## Computed minimum direct gap and effective electron mass of crystals of space group Cm

We compute the minimum direct gap and effective electron mass of 10 crystals of space group Cm with mBJ, using VASP, and collect the results in the table. The structures come from a prior relaxation with r2SCAN. We derive the mean atomic mass from the formula, not from the calculations.

```json
[
  {"crystal": "YScB4N6", "mean atomic mass (u)": 21.76, "minimum direct gap (eV)": 3.0, "electron mass (mₑ)": 1.258},
  {"crystal": "ZrSnPb2S6", "mean atomic mass (u)": 81.67, "minimum direct gap (eV)": 2.1, "electron mass (mₑ)": 1.066},
  {"crystal": "YScAl4N6", "mean atomic mass (u)": 27.15, "minimum direct gap (eV)": 3.7, "electron mass (mₑ)": 0.994},
  {"crystal": "ZrSnPb2Se6", "mean atomic mass (u)": 109.82, "minimum direct gap (eV)": 1.4, "electron mass (mₑ)": 0.711},
  {"crystal": "Sc2AlGaS6", "mean atomic mass (u)": 37.90, "minimum direct gap (eV)": 1.6, "electron mass (mₑ)": 0.593},
  {"crystal": "Al2SiGeO7", "mean atomic mass (u)": 24.24, "minimum direct gap (eV)": 5.7, "electron mass (mₑ)": 0.538},
  {"crystal": "YScInN3", "mean atomic mass (u)": 48.45, "minimum direct gap (eV)": 2.2, "electron mass (mₑ)": 0.469},
  {"crystal": "Sc2AlGaSe6", "mean atomic mass (u)": 66.04, "minimum direct gap (eV)": 1.1, "electron mass (mₑ)": 0.413},
  {"crystal": "ScGa3O6", "mean atomic mass (u)": 35.01, "minimum direct gap (eV)": 4.9, "electron mass (mₑ)": 0.395},
  {"crystal": "AlGa2InO6", "mean atomic mass (u)": 37.72, "minimum direct gap (eV)": 4.2, "electron mass (mₑ)": 0.364}
]
```

At 1.258 mₑ, the effective electron mass of YScB4N6 exceeds that of every other crystal here, and at 0.364 mₑ, the effective electron mass of AlGa2InO6 falls below all the rest. Sorting by the effective electron mass leaves the minimum direct gap without any clear pattern. The 4 crystals that contain gallium have a mean effective electron mass of 0.441 mₑ, the others one of 0.839 mₑ.